Computed band gaps for crystals of space group Pmn2_1 that contain germanium

This table gives calculated band gaps for 10 crystals of space group Pmn2_1 that contain germanium. The calculations used WC and were run in GPAW. All structures had been relaxed with PBEsol before these calculations. The mean atomic mass is set by the formula alone, not by the calculations.

```json
[
  {"crystal": "SiGeO4", "band gap (eV)": 2.87, "mean atomic mass (u)": 27},
  {"crystal": "ZrGeO4", "band gap (eV)": 1.93, "mean atomic mass (u)": 38},
  {"crystal": "TiGeO4", "band gap (eV)": 1.62, "mean atomic mass (u)": 31},
  {"crystal": "GeSnO4", "band gap (eV)": 0.96, "mean atomic mass (u)": 43},
  {"crystal": "ZnCu2GeS4", "band gap (eV)": 0.52, "mean atomic mass (u)": 49},
  {"crystal": "IrRuSiGe", "band gap (eV)": 0.00, "mean atomic mass (u)": 99},
  {"crystal": "NiPtGe2", "band gap (eV)": 0.00, "mean atomic mass (u)": 100},
  {"crystal": "TiPtGe2", "band gap (eV)": 0.00, "mean atomic mass (u)": 97},
  {"crystal": "CoCuGe2", "band gap (eV)": 0.00, "mean atomic mass (u)": 67},
  {"crystal": "NiRuSiGe", "band gap (eV)": 0.00, "mean atomic mass (u)": 65}
]
```

Where the mean atomic mass is higher, the band gap is usually smaller. Compare ZrGeO4 and TiGeO4. The mean atomic mass is 38 u for ZrGeO4 and 31 u for TiGeO4, so ZrGeO4 has the higher mean atomic mass. Still, its band gap of 1.93 eV is larger than the 1.62 eV of TiGeO4. Averaged over the 4 crystals that contain oxygen, the band gap is 1.84 eV. For the others it is 0.09 eV.